## Calculated Debye temperature, elastic constant C12, elastic constant C11 and Poisson's ratio for crystals of space group R-3m

Listed below are 11 crystals of space group R-3m together with their Debye temperature, elastic constant C12, elastic constant C11 and Poisson's ratio. The values come from PET-OMAD-S calculations performed in UPET.

| crystal | elastic Debye temperature (K) | C12 (GPa) | C11 (GPa) | Poisson's ratio |
|---|---|---|---|---|
| SiSn3S8 | 315.42 | 23 | 79.66 | 0.24 |
| Bi4Se3 | 150.43 | 29 | 66.20 | 0.32 |
| AgBiTe2 | 161.20 | 35 | 76.99 | 0.34 |
| Sr2BN2Cl | 259.02 | 39 | 85.21 | 0.36 |
| ScAlBi2 | 187.16 | 40 | 79.87 | 0.33 |
| YSc3P4 | 500.39 | 43 | 168.61 | 0.22 |
| LiAlO2 | 876.74 | 82 | 410.32 | 0.22 |
| YSc2InN4 | 627.08 | 102 | 345.42 | 0.24 |
| ZnB12C2 | 1289.10 | 106 | 509.26 | 0.13 |
| Si2B13 | 971.95 | 150 | 348.32 | 0.23 |
| TiAlC2 | 780.47 | 176 | 438.92 | 0.32 |

Crystals with a higher Debye temperature tend to have a higher elastic constant C11 as well, although the trend is not without exceptions. One departure concerns Si2B13 and TiAlC2. The Debye temperature is 971.95 K for Si2B13 and 780.47 K for TiAlC2, while the elastic constant C11 is 348.32 GPa and 438.92 GPa respectively, so the elastic constant C11 of Si2B13 is lower despite the higher Debye temperature. The 3 crystals that contain bismuth have a mean elastic constant C11 of 74.35 GPa, compared with 298.21 GPa for the others.